Minimum direct gap, ionisation energy and electron affinity across single layers

Take 13 single layers. Their minimum direct gap, ionisation energy and electron affinity, as listed below, were obtained from PBE+SOC calculations in GPAW. Before these calculations, the crystal structures had been relaxed. The method for that was PBEsol.

```
crystal   minimum direct gap (eV)  ionisation energy (eV)  electron affinity (eV)
MoTe2                         1.0                   4.735                     3.7
MoSe2                         1.4                   5.199                     3.7
Zr2HfSe6                      1.0                   5.299                     5.1
ZrSe2                         0.9                   5.337                     5.1
Hf2Se3S                       0.4                   5.381                     5.0
VReS4                         1.2                   5.624                     4.4
HfSn2Se6                      0.6                   5.828                     5.7
MoS2                          1.7                   5.856                     4.1
Zr2SeS3                       0.8                   5.963                     5.3
CaHI                          3.6                   6.231                     2.6
CaHCl                         3.9                   6.385                     2.5
CaHBr                         4.2                   6.770                     2.6
ZnCdF4                        4.0                   8.653                     4.7
```

CaHBr has the largest minimum direct gap here, 4.2 eV. Hf2Se3S has the smallest, 0.4 eV. Put the electron affinity next to the minimum direct gap. Where the electron affinity is larger, the minimum direct gap is mostly smaller. ZnCdF4 and MoTe2 break the pattern. The electron affinity of ZnCdF4 is larger: 4.7 eV against 3.7 eV. But its minimum direct gap is larger: 4.0 eV against 1.0 eV. The same thing happens with Zr2SeS3 and Hf2Se3S. Zr2SeS3 has an electron affinity of 5.3 eV, and Hf2Se3S has 5.0 eV. That gives Zr2SeS3 the larger electron affinity. But in minimum direct gap it is 0.8 eV against 0.4 eV, so Zr2SeS3's minimum direct gap is larger. Look at the 3 crystals that contain calcium. On average their minimum direct gap is 3.9 eV. For the rest it is 1.3 eV.